# Density, density of states near the Fermi level and mean nearest-neighbour distance computed for crystals that contain carbon

For this table I ran SIESTA 5.4.2 with PBEsol on 13 crystals that contain carbon and took their density, density of states near the Fermi level and mean nearest-neighbour distance from the output. Unlike the other columns, the mean atomic mass needs no calculation. The formula determines it.

| crystal | structure | density (g/cm³) | mean atomic mass (u) | DOS within 0.2 eV of the Fermi level (states/eV per atom) | mean nearest-neighbour distance (Å) |
|---|---|---|---|---|---|
| Zr2AlC | P6_3/mmc | 5.388 | 55.4 | 0.339 | 2.470 |
| Si3Ge4Pb2C | R3m | 5.823 | 80.1 | 0.227 | 2.344 |
| MgAg3C | Pm-3m | 7.500 | 72.0 | 0.168 | 2.330 |
| HfGeSnC | R3m | 7.685 | 95.5 | 0.394 | 2.313 |
| Zr4HfC2N3 | R-3m | 8.314 | 60.9 | 0.239 | 2.281 |
| HfNbC2 | P4/mmm | 10.531 | 73.9 | 0.297 | 2.263 |
| ZrC | P6_3/mmc | 5.675 | 51.6 | 0.103 | 2.230 |
| NbC | rock salt | 7.880 | 52.5 | 0.362 | 2.228 |
| SiGe2C | P-4m2 | 4.636 | 46.3 | 0.064 | 2.155 |
| WMoC | R3m | 13.191 | 97.3 | 0.491 | 2.113 |
| TaVC | P-3m1 | 11.032 | 81.3 | 0.374 | 2.102 |
| TiC | P6_3/mmc | 4.187 | 29.9 | 0.129 | 2.071 |
| Ge5C3 | P3m1 | 5.510 | 49.9 | 0.294 | 2.048 |

There is a loose tendency for crystals with a higher density to have a higher mean atomic mass too. I'd point out Zr4HfC2N3 and Si3Ge4Pb2C as a counterexample. Zr4HfC2N3 has a density of 8.314 g/cm³ and Si3Ge4Pb2C one of 5.823 g/cm³, while their mean atomic masses are 60.9 u and 80.1 u, so the mean atomic mass of Zr4HfC2N3 is lower. For Si3Ge4Pb2C the volume per atom is 22.85 Å³, against 12.17 Å³ for Zr4HfC2N3. That is what makes Si3Ge4Pb2C less dense, even with its heavier atoms. HfNbC2 is another exception: its density is higher than that of HfGeSnC (10.531 g/cm³ against 7.685 g/cm³), yet its mean atomic mass is lower (73.9 u against 95.5 u). I should explain why HfGeSnC is less dense than HfNbC2 when its atoms are heavier. Its volume per atom is 20.63 Å³, compared with 11.65 Å³ for HfNbC2, and that outweighs the extra mass. The density ranges from 4.187 g/cm³ for TiC up to 13.191 g/cm³ for WMoC.